This table covers 6 films that contain germanium. For each, it gives the surface energy and mean nearest-neighbour distance. We calculated them with PBE in the unnamed plane-wave code.

| crystal | crystal structure | film | surface energy (J/m²) | mean nearest-neighbour distance (Å) |
|---|---|---|---|---|
| MoSiGe(100) | Pmn2_1 | 5.1 Å | 1.935 | 2.5226 |
| ZrCo6Ge6(10-11) | P6/mmm | 11.5 Å | 1.485 | 2.4226 |
| Si2GeSnC2(11-20) | P3m1 | 5.3 Å | 0.905 | 1.9808 |
| Pd2SiGe(001) | P2_1 | 5.4 Å | 0.682 | 2.4157 |
| Ag4GeCS6(010) | Cm | 5.9 Å | 0.089 | 2.1334 |
| Ge3C(11-20) | P-6m2 | 7.3 Å | −0.064 | 2.1166 |

There is a trend between the mean nearest-neighbour distance and the surface energy. Crystals with a larger mean nearest-neighbour distance mostly show a higher surface energy. Ag4GeCS6(010) and Si2GeSnC2(11-20) break the pattern. The mean nearest-neighbour distance is 2.1334 Å for Ag4GeCS6(010) and 1.9808 Å for Si2GeSnC2(11-20). The surface energy is 0.089 J/m² for Ag4GeCS6(010) and 0.905 J/m² for Si2GeSnC2(11-20), so that of Ag4GeCS6(010) is lower. ZrCo6Ge6(10-11) and Pd2SiGe(001) have nearly the same mean nearest-neighbour distance, 2.4226 Å and 2.4157 Å. Their surface energy differs clearly: 1.485 J/m² against 0.682 J/m².